Calculated lattice parameter a and minimum optical phonon frequency for crystals of space group P3m1 that contain hydrogen

This entry covers 10 crystals of space group P3m1 that contain hydrogen. Their lattice parameter a and minimum optical phonon frequency come from PBEsol calculations run in Quantum ESPRESSO.

```
crystal  a (Å)  min. optical phonon at Γ (cm⁻¹)
CaGaSiH   4.05                           160.98
CaGaGeH   4.10                           149.58
CaAlSiH   4.12                           182.66
GaSiPbH   4.13                           -31.62
SrAlSiH   4.20                           159.48
BaAlSiH   4.30                           146.19
BaAlGeH   4.33                           108.85
SrGaSnH   4.42                           107.00
GaSnPbH   4.44                           -44.84
BaGaSnH   4.53                            94.84
```

The largest lattice parameter a belongs to BaGaSnH, and the smallest to CaGaSiH. As a rule, the minimum optical phonon frequency goes down as the lattice parameter a goes up, though not in every case. BaAlGeH does not fit this tendency. Its lattice parameter a is larger than that of GaSiPbH (4.33 Å against 4.13 Å), yet its minimum optical phonon frequency is higher (108.85 cm⁻¹ against -31.62 cm⁻¹). Take CaAlSiH and GaSiPbH: their lattice parameter a hardly differs (4.12 Å versus 4.13 Å), yet their minimum optical phonon frequency is 182.66 cm⁻¹ and -31.62 cm⁻¹. Negative entries in the phonon table are how imaginary frequencies are written here. Where one appears, the structure is not stable as given.